For 15 silicon vacancies, the maximum shift of a host atom, outward shift of the neighbours and density of states near the Fermi level given below were calculated with PBEsol using VASP 6.6.1.

| crystal | crystal structure | defect | max. shift of a host atom (Å) | mean outward shift of neighbours (Å) | DOS within 0.4 eV of the Fermi level (states/eV per atom) |
|---|---|---|---|---|---|
| Y3Si2I | P-3m1 | Si vacancy, cell of 23 atoms | 0.06 | 0.011 | 0.400 |
| MnNi2Si | Heusler | Si vacancy, cell of 31 atoms | 0.03 | 0.002 | 0.689 |
| PdSi | Pnma | Si vacancy, cell of 31 atoms | 0.10 | -0.001 | 0.251 |
| ZrHfTi2Si8 | Pm | Si vacancy (site 8 of 8), cell of 23 atoms | 0.10 | -0.001 | 0.318 |
| Ti2SiGe | Pmmm | Si vacancy, cell of 31 atoms | 0.10 | -0.019 | 0.710 |
| ZrTi3Si8 | Amm2 | Si vacancy (next to 4 Si and 4 Ti), cell of 35 atoms | 0.14 | -0.025 | 0.302 |
| WMoSi4 | Cmme | Si vacancy (next to 1 Mo, 5 Si and 4 W), cell of 35 atoms | 0.17 | -0.032 | 0.306 |
| TaSi2 | P6_222 | Si vacancy (site 1 of 2), cell of 26 atoms | 0.12 | -0.033 | 0.303 |
| W4MoSi10 | Immm | Si vacancy (next to 1 Mo, 5 Si and 4 W), cell of 29 atoms | 0.13 | -0.033 | 0.326 |
| HfTiSi4 | Amm2 | Si vacancy (site 2 of 4), cell of 29 atoms | 0.26 | -0.044 | 0.286 |
| Cd3Os4Si3 | C2/m | Si vacancy (next to 2 Cd, 5 Os and 5 Si), cell of 29 atoms | 0.34 | -0.070 | 0.676 |
| Ti2TaNbSi8 | Cm | Si vacancy (site 5 of 6), cell of 23 atoms | 0.27 | -0.073 | 0.305 |
| Si7C | Amm2 | Si vacancy (site 5 of 5), cell of 31 atoms | 0.56 | -0.519 | 0.196 |
| Si7Sn | P3m1 | Si vacancy (site 6 of 7), cell of 31 atoms | 2.11 | -0.577 | 0.174 |
| Si3Sn2C | P3m1 | Si vacancy (next to 4 Si), cell of 23 atoms | 2.00 | -0.581 | 0.274 |

In most pairs of crystals, the one whose outward shift of the neighbours is larger has the smaller maximum shift of a host atom. Take the Si vacancy in ZrTi3Si8 and the Si vacancy in TaSi2. The outward shift of the neighbours of the Si vacancy in ZrTi3Si8 is larger, -0.025 Å against -0.033 Å, but its maximum shift of a host atom, 0.14 Å, is larger than that of the Si vacancy in TaSi2, 0.12 Å. The Si vacancy in Si7Sn shows the largest maximum shift of a host atom in the table (2.11 Å), while the Si vacancy in MnNi2Si shows the smallest maximum shift of a host atom (0.03 Å).